Electron affinity and minimum direct gap of films that contain zinc

Below are 7 films that contain zinc. For each, the table gives electron affinity and minimum direct gap, calculated with PBE+U in VASP. The geometry was not relaxed here. That step used PBEsol beforehand.

\begin{tabular}{lrrrr}
\hline
crystal & crystal structure & film & electron affinity (eV) & minimum direct gap (eV) \\
\hline
ZnSe(10-10) & wurtzite & 10.3 Å & 3.77 & 2.08 \\
ZnO(10-10) & wurtzite & 5.6 Å & 4.42 & 1.84 \\
Mg2Zn3Te5(010) & R3m & 6.6 Å & 3.42 & 2.22 \\
ZnSnO3(001) & C2/m & 17.6 Å & 6.23 & 1.64 \\
ZnCdO2(100) & Pmn2\_1 & 10.2 Å & 4.98 & 1.02 \\
Mg2ZnO3(11-20) & P-3m1 & 9.0 Å & 3.21 & 1.66 \\
Zn2SeS(100) & Pmn2\_1 & 3.9 Å & 3.13 & 3.14 \\
\hline
\end{tabular}

Zn2SeS(100) has the largest minimum direct gap in the table, at 3.14 eV. ZnCdO2(100) has the smallest minimum direct gap, at 1.02 eV. In most cases, the minimum direct gap is smaller when the electron affinity is larger. This is a tendency, not a law. ZnSe(10-10) goes against this. Its electron affinity is larger than that of Mg2ZnO3(11-20), 3.77 eV against 3.21 eV. Yet its minimum direct gap is larger: 2.08 eV against 1.66 eV. Group the crystals by whether they contain oxygen. There are 4 that do, with a mean minimum direct gap of 1.54 eV. The others have a mean of 2.48 eV.